## Calculated mean nearest-neighbour distance, surface energy and minimum direct gap for films with (11-20) faces

We ran r2SCAN calculations in the unnamed code for 6 films with (11-20) faces, and the table gives their mean nearest-neighbour distance, surface energy and minimum direct gap.

```
crystal,crystal structure,film,mean nearest-neighbour distance (Å),surface energy (J/m²),minimum direct gap (eV)
Zn3HgS4(11-20),P3m1,7.7 Å,2.302,0.4,2.3
In4AsP3(11-20),R3m,4.2 Å,2.504,0.5,2.1
AlInSbAs(11-20),P3m1,4.3 Å,2.505,0.5,2.0
Ga2In2AsN3(11-20),R3m,3.5 Å,1.965,0.7,2.0
Mg2ZnCdO4(11-20),P3m1,8.3 Å,1.953,1.1,1.9
Ga4InP5(11-20),R3m,5.9 Å,2.354,0.9,0.9
```

Zn3HgS4(11-20) tops the table in minimum direct gap with 2.3 eV, while Ga4InP5(11-20) comes last with 0.9 eV. Crystals with a higher surface energy mostly have a smaller minimum direct gap. Mg2ZnCdO4(11-20) and Ga4InP5(11-20) go against this. The surface energy is 1.1 J/m² for Mg2ZnCdO4(11-20) and 0.9 J/m² for Ga4InP5(11-20), while the minimum direct gap is 1.9 eV for Mg2ZnCdO4(11-20) and 0.9 eV for Ga4InP5(11-20), so Mg2ZnCdO4(11-20) has the larger minimum direct gap despite its higher surface energy.